### Crystals of space group P6_3/mmc: transverse speed of sound, Poisson's ratio, effective hole mass and electronic permittivity

For 11 crystals of space group P6_3/mmc I computed the transverse speed of sound, Poisson's ratio, effective hole mass and electronic permittivity using PBEsol as implemented in VASP. The values are collected below.

```
crystal	transverse speed of sound (km/s)	Poisson's ratio	hole mass (mₑ)	electronic relative permittivity
Hf2SN2	2.84	0.31	0.423	8.9
LiGaC	3.43	0.25	0.354	11.3
LaLuO3	2.82	0.31	2.563	4.3
YGaO3	3.63	0.31	1.133	4.2
NaTaO2	3.55	0.22	0.630	7.4
LiTaO2	3.45	0.23	0.649	7.7
Li3P	4.90	0.16	0.653	7.0
Li3As	3.53	0.16	0.492	7.6
GaInO3	3.38	0.32	1.549	4.5
NaLiS	3.44	0.22	0.695	4.1
C	12.27	0.08	0.454	5.9
```

Where the Poisson's ratio is higher, the transverse speed of sound tends to be lower, with some exceptions. YGaO3 does not fit this: its Poisson's ratio is higher than that of NaLiS (0.31 against 0.22), yet its transverse speed of sound is higher (3.63 km/s against 3.44 km/s). The transverse speed of sound ranges from 2.82 km/s for LaLuO3 to 12.27 km/s for C.